# Exercise: comparing transverse speed of sound and shear modulus across crystals that contain tellurium

We start from a table of 14 crystals that contain tellurium. For each one it gives the transverse speed of sound and shear modulus, as calculated with PBE in VASP.

| crystal | structure | transverse speed of sound (km/s) | shear modulus (GPa) |
|---|---|---|---|
| CsRbTeBr6 | F-43m | 1.1 | 4.38 |
| BaTeCNCl | P2_1/m | 1.5 | 8.31 |
| Hg4Te2SeS | P3m1 | 1.3 | 12.23 |
| Cd4Te3Se | P-43m | 1.6 | 13.56 |
| HfTeO4 | Cmmm | 3.1 | 73.36 |
| ZnCd2TeSe2 | P3m1 | 1.8 | 17.15 |
| Ni2PtTeO6 | R3 | 2.5 | 46.88 |
| Zn4TeSe2O | P-42m | 2.2 | 25.77 |
| Mg2TeSe | P4/mmm | 2.8 | 34.85 |
| Sn3PbTe4 | Pm-3m | 2.0 | 26.67 |
| ZnBe2CdTeSe3 | Pmm2 | 2.4 | 29.15 |
| BeTe | zinc blende | 2.8 | 40.26 |
| Zr2TeSO2 | P2_1 | 2.6 | 40.30 |
| SrTe2 | Pa-3 | 1.2 | 6.42 |

Looking down the shear modulus column, the largest value belongs to HfTeO4 (73.36 GPa) and the smallest to CsRbTeBr6 (4.38 GPa). If we order the crystals by transverse speed of sound, the shear modulus mostly increases along the list as well. A case that runs against it is Mg2TeSe, whose transverse speed of sound of 2.8 km/s exceeds the 2.5 km/s of Ni2PtTeO6, while its shear modulus of 34.85 GPa is lower than the value for Ni2PtTeO6, 46.88 GPa.